### Computed formation energy and density of states near the Fermi level for a set of crystals of four elements

I calculated the formation energy and density of states near the Fermi level of 13 crystals of four elements with PBE+D3(BJ), using GPAW, and the values are collected below. Unlike the other columns, the mean atomic mass follows directly from the formula.

| crystal | structure | formation energy (eV/atom) | mean atomic mass (u) | DOS within 0.2 eV of the Fermi level (states/eV per atom) |
|---|---|---|---|---|
| NbMoSeS3 | Cm | -1.0232 | 61 | 0.471 |
| AuSbPCl | P3m1 | 0.0065 | 96 | 0.370 |
| TiMoTe2S2 | P3m1 | -0.7668 | 77 | 0.424 |
| TaPtTe2Se2 | Pm | -0.3739 | 132 | 0.589 |
| ScSbTe2Se2 | P-6m2 | -0.5541 | 97 | 0.639 |
| MgSiI2O2 | Pmm2 | -1.5820 | 56 | 0.194 |
| NbWSeS3 | P3m1 | -0.9711 | 75 | 0.459 |
| VSn2Te3Se3 | P3m1 | -0.2551 | 101 | 0.625 |
| HfNbMoS6 | P3m1 | -1.1446 | 62 | 0.397 |
| ZrHfNbTe6 | Cm | -0.6981 | 125 | 0.533 |
| ZrGeSeS3 | P3m1 | -0.9126 | 57 | 0.109 |
| HfSnTe2S2 | Pm | -0.7456 | 103 | 0.276 |
| Sb2AsPF | C2/m | -0.4509 | 74 | 0.165 |

The formation energy ranges from -1.5820 eV/atom for MgSiI2O2 to 0.0065 eV/atom for AuSbPCl. As a tendency, I see a higher mean atomic mass in the crystals whose formation energy is higher. One exception is AuSbPCl: its formation energy is higher than that of ZrHfNbTe6 (0.0065 eV/atom against -0.6981 eV/atom), yet its mean atomic mass is lower (96 u against 125 u). The 3 crystals that contain antimony have a mean formation energy of -0.3328 eV/atom, the others one of -0.8473 eV/atom.